# Calculated density of states near the Fermi level and surface energy of films with (100) faces

Below are 10 films with (100) faces with their density of states near the Fermi level and surface energy. Each value was computed in CP2K 2026.2 at the PBE level.

```
crystal        crystal structure    film  DOS within 0.2 eV of the Fermi level (states/eV per atom)  surface energy (J/m²)
ScTaAl2(100)              Pmn2_1   7.6 Å                                                        0.8                  1.479
IrO2(100)                 rutile   6.8 Å                                                        0.8                  1.994
HfIrSi2(100)              Pmn2_1   4.0 Å                                                        0.6                  1.568
LaAlNiSb(100)             Pmn2_1   8.5 Å                                                        0.5                  0.807
Ni2SiGe(100)              Pmn2_1   5.1 Å                                                        0.5                  1.573
NiPdSiGe(100)             Pmn2_1   8.4 Å                                                        0.5                  1.315
ZrHfCN(100)               Pmn2_1   9.7 Å                                                        0.4                  2.735
Al4CuPt(100)                I422  12.3 Å                                                        0.4                  1.384
Al4Cu3(100)                 C2/m   4.3 Å                                                        0.4                  1.036
PtSi(100)                   Pnma   8.5 Å                                                        0.4                  1.536
```

The surface energy gives no useful guide to the density of states near the Fermi level for these crystals. Top of the range in surface energy: ZrHfCN(100), 2.735 J/m². Bottom: LaAlNiSb(100), 0.807 J/m².